# Crystals of space group P2_1/c: mean nearest-neighbour distance, formation energy, shear modulus and Debye temperature

The table lists the mean nearest-neighbour distance, formation energy, shear modulus and Debye temperature of 18 crystals of space group P2_1/c, all calculated with PET-OMat-S in UPET 0.3.1.

| crystal | mean nearest-neighbour distance (Å) | formation energy (eV/atom) | shear modulus (GPa) | elastic Debye temperature (K) |
|---|---|---|---|---|
| BaPbS2 | 2.881 | −1.33 | 15.0 | 175.38 |
| SrSnS2 | 2.754 | −1.31 | 18.0 | 230.43 |
| K2SnI6 | 3.074 | −0.99 | 1.9 | 65.01 |
| SrGa2As2 | 2.643 | −0.60 | 24.3 | 248.98 |
| TiCo2NiSi2 | 2.327 | −0.59 | 62.0 | 453.43 |
| SrVAs2 | 2.560 | −0.58 | 8.8 | 158.71 |
| RuOsP4 | 2.293 | −0.57 | 130.6 | 551.11 |
| MnRhS4 | 2.263 | −0.53 | 124.4 | 641.21 |
| Mn2AsP | 2.306 | −0.48 | 94.8 | 521.82 |
| PdIrGe2 | 2.488 | −0.40 | 60.6 | 304.23 |
| NiPtAs4 | 2.430 | −0.36 | 61.1 | 337.64 |
| CoPdGe2 | 2.397 | −0.33 | 58.3 | 351.24 |
| GaIr2Ge | 2.519 | −0.29 | 62.2 | 281.48 |
| MgAs2P2 | 2.380 | −0.24 | 25.1 | 313.90 |
| ZnCuS4 | 2.199 | −0.23 | 24.6 | 315.70 |
| MgAs4 | 2.514 | −0.22 | 25.9 | 275.45 |
| CrCoTe4 | 2.627 | −0.15 | 55.7 | 314.22 |
| CoAgAs4 | 2.390 | −0.01 | 42.7 | 309.68 |

- As the Debye temperature goes up, the shear modulus mostly goes up with it.
- Take ZnCuS4 and GaIr2Ge: the Debye temperature is higher for ZnCuS4 (315.70 K against 281.48 K), but the shear modulus is lower (24.6 GPa against 62.2 GPa).
- RuOsP4 has the highest shear modulus in the table, 130.6 GPa, while K2SnI6 has the lowest, 1.9 GPa.